For 15 films that contain tellurium, the table reports the mean nearest-neighbour distance and surface energy. These are calculated values: UPET was used with PET-MAD-S 1.6 throughout.

```
crystal            crystal structure    film  mean nearest-neighbour distance (Å)  surface energy (J/m²)
Cd3TeSeS(010)                     Cm   6.5 Å                                 2.57                  0.376
Pb2TeSe(110)                    P4mm   6.3 Å                                 2.86                  0.136
Sn2Sb2Te4Se(010)                  Cm  12.2 Å                                 2.84                  0.108
In2TeS(100)                   Pmn2_1   8.5 Å                                 2.58                  0.429
GeSnTeS(010)                      Cm   8.4 Å                                 2.53                  0.289
Sn2Te5(010)                     C2/m   8.6 Å                                 2.81                  0.301
Pb5Te2S3(11-20)                 R-3m   4.3 Å                                 2.78                  0.200
Cd3HgTe3Se(11-20)                R3m   4.5 Å                                 2.70                  0.219
Sc2Ge2Te3Se2(010)                 Cm   8.5 Å                                 2.69                  0.240
Cd4Te3Se(11-20)                  R3m   6.9 Å                                 2.72                  0.312
TaTe4(100)                    P4/mcc  13.3 Å                                 2.89                  0.054
MgCdTe2(11-20)                  P3m1   6.9 Å                                 2.76                  0.326
CdSnTeSe(11-20)                  R3m   8.7 Å                                 2.72                  0.204
CaGa2GeTe(11-20)              P6_3mc   6.4 Å                                 2.62                  0.703
GeSb2Te4(10-11)                 R-3m   7.3 Å                                 2.82                  0.207
```

The mean nearest-neighbour distance and the surface energy tend to run in opposite directions here: a larger mean nearest-neighbour distance usually comes with a lower surface energy. Compare MgCdTe2(11-20) with Sc2Ge2Te3Se2(010). Although MgCdTe2(11-20) has the larger mean nearest-neighbour distance (2.76 Å, against 2.69 Å for Sc2Ge2Te3Se2(010)), its surface energy of 0.326 J/m² is higher than the 0.240 J/m² of Sc2Ge2Te3Se2(010). Of all crystals in the table, TaTe4(100) has the largest mean nearest-neighbour distance (2.89 Å) and GeSnTeS(010) the smallest (2.53 Å).